The table below lists the mean nearest-neighbour distance, density and minimum direct gap of 7 crystals that contain lithium, calculated with optB86b-vdW in VASP. No calculation was needed for the mean atomic mass, which is given by the formula.

```
crystal            mean atomic mass (u)  mean nearest-neighbour distance (Å)  density (g/cm³)  minimum direct gap (eV)
Li2InRhO4 (P-3m1)                    37                                1.865             4.83                     0.43
LiAuH2S2 (Pm)                        45                                1.718             4.65                     0.74
Li2GaRhO4 (P-3m1)                    31                                1.839             4.56                     0.68
LiNbO3 (R-3)                         30                                1.939             4.43                     3.91
Li2GeN2 (I4/mmm)                     23                                1.848             2.62                     2.17
LiCl (CsCl type)                     21                                2.813             2.05                     5.23
Li2SiN2 (I4/mmm)                     14                                1.790             1.68                     1.67
```

As a rule, the minimum direct gap tends to be smaller where the density is higher. Against the tendency, the minimum direct gap of LiNbO3 is larger than that of Li2SiN2 (3.91 eV against 1.67 eV), even though LiNbO3 has the higher density (4.43 g/cm³ against 1.68 g/cm³). LiCl has the largest minimum direct gap in the table, 5.23 eV, and Li2InRhO4 the smallest, 0.43 eV.